We calculated the band gaps of 6 crystals that contain oxygen with RPBE as implemented in GPAW 26.7.0, and the values are collected in the table. The geometries used here were taken from earlier relaxations with PBEsol. The mean atomic mass in the table was obtained from the chemical formula and was not a result of the calculations.

```
crystal           structure  mean atomic mass (u)  band gap (eV)
BaSrTa2O6            P4/mmm                  68.3          0.000
RbLiTa2O6            P4/mmm                  55.0          2.257
SiGeN2O                  Cm                  28.9          3.723
MgSnO3                  R-3                  38.2          2.932
ZrTi3O8                  Pm                  30.2          3.025
SnPbO3     cubic perovskite                  74.8          1.606
```

The band gap ranged from 0.000 eV for BaSrTa2O6 to 3.723 eV for SiGeN2O. The band gap tended to be smaller where the mean atomic mass was higher, with some exceptions. The trend was broken by SnPbO3 and BaSrTa2O6: although the mean atomic mass was higher for SnPbO3 (74.8 u) than for BaSrTa2O6 (68.3 u), the band gap of SnPbO3 was larger, at 1.606 eV against 0.000 eV.

The band gaps from RPBE are typically lower than those found by measurement.